For 6 films with (110) faces, the band gap, electron affinity and ionisation energy were calculated with PBE+D3, using Quantum ESPRESSO. The results are collected in the table that follows. The geometries were not optimised in these calculations but taken from an earlier relaxation with PBEsol.

<table>
<tr><th>crystal</th><th>crystal structure</th><th>film</th><th>band gap (eV)</th><th>electron affinity (eV)</th><th>ionisation energy (eV)</th></tr>
<tr><td>InP(110)</td><td>–</td><td>8 Å, P at the surface</td><td>1.325</td><td>3.893</td><td>5.218</td></tr>
<tr><td>In2AsP(110)</td><td>–</td><td>8 Å, As at the surface</td><td>1.147</td><td>3.761</td><td>4.908</td></tr>
<tr><td>AlAs(110)</td><td>zinc blende</td><td>16.1 Å</td><td>0.971</td><td>4.340</td><td>5.311</td></tr>
<tr><td>MgGeAs2(110)</td><td>I-42d</td><td>10.6 Å</td><td>0.906</td><td>4.269</td><td>5.176</td></tr>
<tr><td>InAs(110)</td><td>zinc blende</td><td>8.6 Å</td><td>0.860</td><td>4.018</td><td>4.878</td></tr>
<tr><td>GeSn(110)</td><td>zinc blende</td><td>10.8 Å, H-capped</td><td>0.514</td><td>3.912</td><td>4.426</td></tr>
</table>

A higher ionisation energy usually goes along with a larger band gap, although the pattern is not strict. One departure from the rule concerns AlAs(110) and InP(110). Although AlAs(110) has the higher ionisation energy (5.311 eV, compared with 5.218 eV), its band gap of 0.971 eV is smaller than the 1.325 eV of InP(110). For the 3 members of the table that contain indium, the mean band gap comes to 1.111 eV. The other crystals reach a mean of 0.797 eV. The spread in band gap is bounded by GeSn(110), at 0.514 eV, and InP(110), at 1.325 eV.